For 9 crystals that contain germanium, the table gives the density, effective hole mass and volume per atom as calculated with LDA. The calculations were run in CP2K 2026.2. Some of these crystals exist only on paper, and calculations like these don't show which of them can actually be made.

```
crystal,structure,density (g/cm³),hole mass (mₑ),volume per atom (Å³)
Si13Ge,Cm,2.6,0.2,19.706
Si7Ge,Amm2,2.8,0.2,19.811
Si7Ge5,P3m1,3.8,0.2,20.418
Si5Ge7,C2,4.8,0.3,18.768
Si5GeSn3C9,P31m,5.3,0.5,11.898
MgAg2GeSe4,I-4,5.3,0.2,24.653
Zn2GePbP4,I-4,5.3,0.1,20.819
MgCdGe2O6,R3,6.1,2.1,10.292
SiGeSn6O16,Immm,6.8,1.6,10.823
```

Looking down the columns, the crystals with the larger volume per atom usually have the smaller effective hole mass. Compare MgAg2GeSe4 and Zn2GePbP4: the volume per atom is larger for MgAg2GeSe4 (24.653 Å³, against 20.819 Å³), but the effective hole mass is larger (0.2 mₑ, against 0.1 mₑ). The smallest effective hole mass belongs to Zn2GePbP4, at 0.1 mₑ. The largest belongs to MgCdGe2O6, at 2.1 mₑ.